## Point defects in crystals that contain tin: distance to the site's neighbours, maximum gap near the Fermi level, change in volume per atom and substitution energy

The table below lists the distance to the site's neighbours, maximum gap near the Fermi level, change in volume per atom and substitution energy of 7 point defects in crystals that contain tin, all calculated with LDA in SIESTA.

| crystal | crystal structure | defect | mean distance to neighbours (Å) | max. gap near the Fermi level (eV) | change in volume (%) | substitution energy (eV) |
|---|---|---|---|---|---|---|
| Sr2HfSnO6 | I4/m | Al-doped, cell of 40 atoms | 1.93 | 4.20 | -1.96 | -1.853 |
| HfSnO4 | Pmn2_1 | In-doped, cell of 24 atoms | 2.14 | 2.40 | 1.31 | 2.050 |
| TiSnO4 | Cmmm | Zr-doped, cell of 24 atoms | 2.07 | 1.69 | 2.76 | -0.906 |
| GeSn3O8 | Immm | Ga-doped, cell of 24 atoms | 2.00 | 0.86 | -1.98 | 1.173 |
| Mg4GeSnO8 | P3m1 | Ag-doped, cell of 28 atoms | 2.28 | 0.70 | 2.63 | 6.455 |
| SnO2 | Cmmm | Bi-doped, +1% biaxial strain in the (110) plane, cell of 24 atoms | 2.19 | 0.62 | 1.58 | 2.734 |
| CdCu2SnTe4 | I-42m | Ag-doped, cell of 32 atoms | 2.71 | 0.47 | 1.32 | -0.024 |

There is a general tendency in the table for a larger maximum gap near the Fermi level to go with a smaller distance to the site's neighbours, although it does not hold for every pair. Compare In-doped HfSnO4 and Ga-doped GeSn3O8. Although In-doped HfSnO4 has the larger maximum gap near the Fermi level (2.40 eV, with 0.86 eV for Ga-doped GeSn3O8), its distance to the site's neighbours is larger, at 2.14 Å against 2.00 Å. The energies listed are for neutral defects, referenced to the pure elements for the atoms added or removed.